For 6 crystals of space group P6_3/mmc that contain tin, the densities of states near the Fermi level were calculated with WC, using FLEUR, and are collected in the table. Structural relaxation had been carried out separately, with r2SCAN, prior to these calculations. The mean atomic mass is derived from the chemical formula rather than from the calculations.

| crystal | DOS within 0.2 eV of the Fermi level (states/eV per atom) | mean atomic mass (u) |
|---|---|---|
| ZrNi2Sn | 0.70 | 81.83 |
| Sn | 0.06 | 118.71 |
| TaSnS2 | 0.29 | 90.94 |
| Ni3Sn | 0.61 | 73.70 |
| Ti3Sn | 1.06 | 65.58 |
| Cu3Sn | 0.26 | 77.34 |

The highest density of states near the Fermi level in the table is found for Ti3Sn (1.06 states/eV per atom), the lowest for Sn (0.06 states/eV per atom). Where the density of states near the Fermi level is higher, the mean atomic mass is usually lower. Not all crystals follow this pattern. For ZrNi2Sn, the density of states near the Fermi level is 0.70 states/eV per atom and thus higher than the 0.61 states/eV per atom of Ni3Sn, while the mean atomic mass of ZrNi2Sn (81.83 u) is higher than that of Ni3Sn (73.70 u).